Computed bulk modulus and density for crystals that contain hafnium

The table lists the calculated bulk modulus and density of 12 crystals that contain hafnium, obtained at the PET-MAD-S 1.6 level with UPET.

| crystal | bulk modulus (GPa) | density (g/cm³) |
|---|---|---|
| HfTaNbN3 (I4mm) | 248.64 | 12.30 |
| HfTiTaN3 (P3m1) | 239.04 | 11.70 |
| Hf2V2CN3 (C2/m) | 270.35 | 10.27 |
| Hf3Ti2NbC6 (C2/m) | 233.49 | 9.59 |
| HfMoSiC (R3m) | 193.61 | 9.27 |
| HfNbSiC (R3m) | 166.81 | 8.80 |
| HfNF (P-1) | 114.52 | 8.66 |
| HfWO5 (Pc) | 96.44 | 7.69 |
| HfSi3Pb2N8 (C2) | 149.12 | 7.40 |
| ZrHfTi2Si2Ge2 (Pm) | 126.33 | 7.06 |
| Ca2ZrHfTe6 (P2_1/c) | 44.00 | 5.95 |
| HfZnP2 (R3m) | 70.07 | 5.63 |

Where the density was higher, the bulk modulus was usually higher too. Not every pair followed this tendency. HfNF had the higher density (8.66 g/cm³ against 7.40 g/cm³ for HfSi3Pb2N8), yet its bulk modulus was lower: 114.52 GPa against 149.12 GPa.

The expected order also failed to hold for HfWO5 and ZrHfTi2Si2Ge2. It was HfWO5 that had the higher density, 7.69 g/cm³ against 7.06 g/cm³, but the bulk modulus of HfWO5 was lower, 96.44 GPa against 126.33 GPa for ZrHfTi2Si2Ge2. The 5 crystals that contain nitrogen had a mean density of 10.07 g/cm³, the rest one of 7.71 g/cm³.